# Crystals of space group Imm2: band gaps

The table below lists the band gaps of 12 crystals of space group Imm2, calculated with HSE06 in VASP 6.6.1. The geometries come from an earlier relaxation with PBEsol. The mean atomic mass is determined by the formula and does not depend on the calculations.

```
crystal      mean atomic mass (u)  band gap (eV)
Si9Ge                          33            1.1
ZnCdHgTe3                     127            1.1
AlGa2SbAs2                     73            1.3
AlGa2Sb3                       89            1.3
YScAlN3                        34            1.6
YScBN3                         31            1.8
YScGaN3                        41            2.0
Al3Ga2As3P2                    51            2.1
YScInN3                        48            2.3
Cd3Pb5O8                       94            2.3
Cd2PbS3                        88            2.5
TiSnPb2O6                      68            4.2
```

The band gap does not change in one direction along the series YScBN3 1.8 eV, YScAlN3 1.6 eV, YScGaN3 2.0 eV, YScInN3 2.3 eV, even though only one element is replaced down its group. In this table there is no clear relation between the mean atomic mass and the band gap. For the 3 crystals that contain lead, the mean band gap comes to 3.0 eV. For all other crystals it is 1.6 eV.